# Volume per atom and density for a set of elemental crystals

Calculations with TM in ABACUS gave the volume per atom and density of 10 elemental crystals, which are listed in the table.

```
crystal,structure,volume per atom (Å³),density (g/cm³)
Cu,fcc,11.3,9.33
Al,fcc,15.3,2.93
W,bcc,15.5,19.68
Mo,bcc,15.6,10.25
Ag,fcc,16.6,10.76
Ti,bcc,17.2,4.63
Ge,I4_1/amd,17.7,6.82
Sn,I4_1/amd,26.1,7.56
Bi,bcc,29.8,11.66
Na,bcc,34.9,1.09
```

Of all entries, Na had the largest volume per atom, at 34.9 Å³, and Cu the smallest, at 11.3 Å³. The table showed no evident trend linking the density to the volume per atom. The density of each crystal equals its mean atomic mass divided by its volume per atom. Masses were taken in u and volumes in Å³, and the factor 1.6605 converted the result to g/cm³.